# Table of maximum shift of a host atom and density of states near the Fermi level for point defects in crystals that contain titanium

The following 7 point defects in crystals that contain titanium are shown with maximum shift of a host atom and density of states near the Fermi level. The calculations used GFN1-xTB and were run in tblite 0.8.0.

\begin{tabular}{lrrrr}
\hline
crystal & crystal structure & defect & max. shift of a host atom (Å) & DOS within 0.4 eV of the Fermi level (states/eV per atom) \\
\hline
Ti2SeS & Imm2 & S vacancy, cell of 31 atoms & 0.57 & 2.8 \\
TiMoSe2S2 & P-6m2 & Se-on-S antisite, cell of 24 atoms & 0.06 & 0.7 \\
Ti2O & CdI2 type & O interstitial, cell of 28 atoms & 0.13 & 2.2 \\
Ti3AlO6 & R3 & Ti vacancy (site 3 of 3), cell of 39 atoms & 0.31 & 0.2 \\
TiO & P-62m & O vacancy, cell of 35 atoms & 0.19 & 1.3 \\
Ti3SeS5 & – & S vacancy (site 2 of 5), sheet, cell of 26 atoms & 0.39 & 0.6 \\
TiWMo2Se8 & P-6m2 & Se vacancy (site 4 of 4), cell of 35 atoms & 0.22 & 0.3 \\
\hline
\end{tabular}

No clear link between density of states near the Fermi level and maximum shift of a host atom appears in these data. Of these crystals, the S vacancy in Ti2SeS has the highest density of states near the Fermi level, at 2.8 states/eV per atom. The Ti vacancy in Ti3AlO6 has the lowest density of states near the Fermi level, at 0.2 states/eV per atom.